Films that contain titanium: density of states near the Fermi level and work function

Here are 12 films that contain titanium with their density of states near the Fermi level and work function, all calculated with WC in SIESTA. For the structures, I rely on relaxations done with r2SCAN before the present calculations.

```
crystal	crystal structure	film	DOS within 0.2 eV of the Fermi level (states/eV per atom)	work function (eV)
Ti3N2(0001)	R-3c	4.8 Å	1.001	4.39
TiMoSi2(100)	Pmn2_1	3.9 Å	0.829	4.26
TiTaRu2(110)	P4/mmm	6.5 Å	0.772	4.38
TiSe(11-20)	NiAs type	6.7 Å	0.752	3.99
TiGe2(001)	Fddd	10.9 Å	0.747	4.02
TiSiGe(010)	Fdd2	8.6 Å	0.722	3.61
ZrTiSi3Ge(100)	C2	6.5 Å	0.606	3.95
TiMoC2(11-20)	R-3m	7.6 Å	0.576	3.88
ZrTiNbN3(110)	I4mm	4.4 Å	0.568	2.24
TiTaSi2Ge2(100)	C2	4.3 Å	0.434	4.32
ZrTiSi4(010)	P-1	15.1 Å	0.383	3.63
HfTiN2(010)	Pmmn	6.6 Å	0.365	2.34
```

The density of states near the Fermi level and the work function mostly go together. A higher density of states near the Fermi level usually comes with a larger work function. TiSiGe(010) and TiTaSi2Ge2(100) go against this: TiSiGe(010) has the higher density of states near the Fermi level (0.722 states/eV per atom against 0.434 states/eV per atom), yet its work function is smaller, 3.61 eV against 4.32 eV. TiMoC2(11-20) has a work function of 3.88 eV and ZrTiNbN3(110) one of 2.24 eV, although their density of states near the Fermi level is almost the same (0.576 states/eV per atom and 0.568 states/eV per atom).